# Computed outward shift of the neighbours, defect formation energy and maximum shift of a host atom across point defects in crystals that contain tellurium

Here we present outward shift of the neighbours, defect formation energy and maximum shift of a host atom for 11 point defects in crystals that contain tellurium, all calculated with SevenNet-0+D3(BJ) in SevenNet.

| crystal | crystal structure | defect | mean outward shift of neighbours (Å) | defect formation energy (eV) | max. shift of a host atom (Å) |
|---|---|---|---|---|---|
| Zn3CdHg3Te7 | R3m | Zn-on-Hg antisite (site 2 of 3), cell of 42 atoms | −0.16 | −0.61 | 0.18 |
| Sb2Te3 | R-3m | Sb vacancy, cell of 34 atoms | −0.04 | 0.69 | 0.16 |
| Zn5Te3Se2 | R3m | Te-on-Se antisite (site 1 of 2), cell of 30 atoms | 0.12 | 0.52 | 0.13 |
| ReTeS | F-43m | Te vacancy, cell of 23 atoms | 0.11 | 1.78 | 0.13 |
| Hf2TeSe3 | P2_1/m | Hf vacancy (next to 6 Se), cell of 23 atoms | −0.24 | 5.59 | 1.52 |
| Cd4TeSe3 | P-43m | Te vacancy, cell of 31 atoms | −0.58 | 2.29 | 0.81 |
| Bi2Te3 | R-3m | Bi vacancy, cell of 34 atoms | −0.04 | 0.77 | 0.15 |
| InTe | P6_3/mmc | Te vacancy, cell of 31 atoms | −0.49 | 1.65 | 0.51 |
| Bi3Te2S | P-3m1 | S-on-Bi antisite (next to 3 S), cell of 36 atoms | −0.23 | 1.24 | 0.42 |
| CrSiTe3 | – | Cr vacancy, sheet, cell of 29 atoms | 0.05 | 1.56 | 0.12 |
| Sb2Te2Se | R3m | Sb-on-Te antisite (3-fold site), cell of 35 atoms | −0.09 | 0.41 | 0.13 |

- The outward shift of the neighbours and the maximum shift of a host atom broadly move in opposite directions: where the outward shift of the neighbours is larger, the maximum shift of a host atom is mostly smaller.
- The trend does not hold for the Te-on-Se antisite in Zn5Te3Se2 and the Cr vacancy in CrSiTe3. Although the Te-on-Se antisite in Zn5Te3Se2 has the larger outward shift of the neighbours (0.12 Å versus 0.05 Å), its maximum shift of a host atom of 0.13 Å is larger than the 0.12 Å of the Cr vacancy in CrSiTe3.
- At the two ends of the outward shift of the neighbours range sit the Te-on-Se antisite in Zn5Te3Se2, with 0.12 Å, and the Te vacancy in Cd4TeSe3, with −0.58 Å.